## Calculated density, lattice parameter b and volume per atom of crystals of space group Pnma that contain hydrogen

Calculations with SevenNet-0 in SevenNet provide the density, lattice parameter b and volume per atom of 7 crystals of space group Pnma that contain hydrogen, which are set out in the table below. It should be kept in mind that the mean atomic mass is determined by the formula and is not an outcome of the calculations.

| crystal | density (g/cm³) | b (Å) | volume per atom (Å³) | mean atomic mass (u) |
|---|---|---|---|---|
| CaH2 | 2.0 | 3.58 | 11.923 | 14.03 |
| ScHO2 | 3.2 | 3.24 | 10.101 | 19.49 |
| AlHO2 | 3.3 | 2.87 | 7.516 | 15.00 |
| SrH2 | 3.3 | 3.86 | 14.945 | 29.88 |
| CrHO2 | 4.1 | 3.05 | 8.587 | 21.25 |
| FeHO2 | 4.1 | 3.06 | 8.891 | 22.21 |
| GaHO2 | 5.0 | 3.01 | 8.512 | 25.68 |

Sorted by lattice parameter b or by volume per atom, the crystals stand in the same order throughout the table.